**Films with (001) faces: work function and density of states near the Fermi level**

Calculations with PBEsol, carried out in CP2K 2026.2, provide the work function and density of states near the Fermi level of the 7 films with (001) faces listed in the table below. Structural relaxation had been carried out beforehand with LDA, and the resulting structures were used without further change.

\begin{tabular}{lrrrr}
\hline
crystal & crystal structure & film & work function (eV) & DOS within 0.2 eV of the Fermi level (states/eV per atom) \\
\hline
YTiO3(001) & Pnma & 10.4 Å & 3.06 & 0.58 \\
TiSi2(001) & Fddd & 8.4 Å & 3.89 & 0.70 \\
HfSi(001) & Pnma & 10.3 Å & 4.23 & 0.60 \\
Ni2CuAg(001) & – & 8 Å, Ag at the surface & 4.46 & 1.02 \\
TiSi(001) & Pnma & 4.9 Å & 4.53 & 1.14 \\
AlRu(001) & P2\_13 & 9.5 Å & 4.67 & 0.86 \\
NiCu(001) & – & 8 Å, Cu at the surface & 4.80 & 1.26 \\
\hline
\end{tabular}

As a general tendency, rather than a rule, the crystals with a higher density of states near the Fermi level are also those with a larger work function. Compared with HfSi(001), TiSi2(001) has the higher density of states near the Fermi level (0.70 states/eV per atom against 0.60 states/eV per atom) and nevertheless the smaller work function (3.89 eV against 4.23 eV), contrary to the tendency. Among these crystals, the density of states near the Fermi level is highest for NiCu(001) (1.26 states/eV per atom) and lowest for YTiO3(001) (0.58 states/eV per atom).